Minimum direct gap, electron affinity and ionisation energy for a set of films that contain oxygen

Each row of the table is one of 6 films that contain oxygen, and the columns give its minimum direct gap, electron affinity and ionisation energy. The numbers were calculated in GPAW 26.7.0 with revPBE+D3. The structures used here are not relaxed with the same method. They were relaxed earlier with PBE.

| crystal | crystal structure | film | minimum direct gap (eV) | electron affinity (eV) | ionisation energy (eV) |
|---|---|---|---|---|---|
| GeSnO4(100) | Cmmm | 13.1 Å | 0.7 | 7.1 | 7.820 |
| SiGeO4(010) | P2_1/c | 6.6 Å | 2.8 | 5.3 | 8.151 |
| MgSnO3(0001) | – | 10 Å, Mg at the surface | 3.1 | 2.9 | 5.931 |
| CaMgSn2O6(0001) | – | 10 Å, Ca at the surface | 2.6 | 1.0 | 3.444 |
| MgZnSn2O6(0001) | – | 10 Å, Zn at the surface | 2.6 | 4.2 | 6.725 |
| MgCdSn2O6(0001) | – | 10 Å, Cd at the surface | 2.1 | 3.5 | 5.608 |

Of the crystals listed, GeSnO4(100) has the largest electron affinity (7.1 eV) and CaMgSn2O6(0001) the smallest (1.0 eV). As a rule, the ionisation energy is higher where the electron affinity is larger. This is a tendency, not a strict law. GeSnO4(100) and SiGeO4(010) are an example where the tendency fails: the electron affinity of GeSnO4(100) is larger (7.1 eV against 5.3 eV), and still its ionisation energy, 7.820 eV, is lower than the 8.151 eV found for SiGeO4(010).